We computed the densities of states near the Fermi level of 7 crystals of space group Pm that contain sulfur with LDA in Quantum ESPRESSO 7.5. The values are listed below. All structures were taken from an earlier relaxation with PBE+D3(BJ). The mean atomic mass is given for reference. It depends only on the formula and was not computed.

```
crystal    DOS within 0.2 eV of the Fermi level (states/eV per atom)  mean atomic mass (u)
TiMoS4                                                          0.58                    45
HfMoS4                                                          0.54                    67
HfVSe3S                                                         0.52                    83
NbMoS4                                                          0.48                    53
TaMoS4                                                          0.45                    68
ReWS4                                                           0.44                    83
ZrHfTe2S2                                                       0.22                    98
```

Among the crystals in the table, TiMoS4 has the highest density of states near the Fermi level (0.58 states/eV per atom) and ZrHfTe2S2 has the lowest density of states near the Fermi level (0.22 states/eV per atom). In most cases, a higher mean atomic mass goes together with a lower density of states near the Fermi level. The trend does not hold for HfVSe3S and TaMoS4. Although HfVSe3S has the higher mean atomic mass of the two (83 u against 68 u), its density of states near the Fermi level is higher than that of TaMoS4 (0.52 states/eV per atom against 0.45 states/eV per atom). The 4 crystals that contain molybdenum have a mean density of states near the Fermi level of 0.51 states/eV per atom, compared with 0.39 states/eV per atom for the remaining crystals.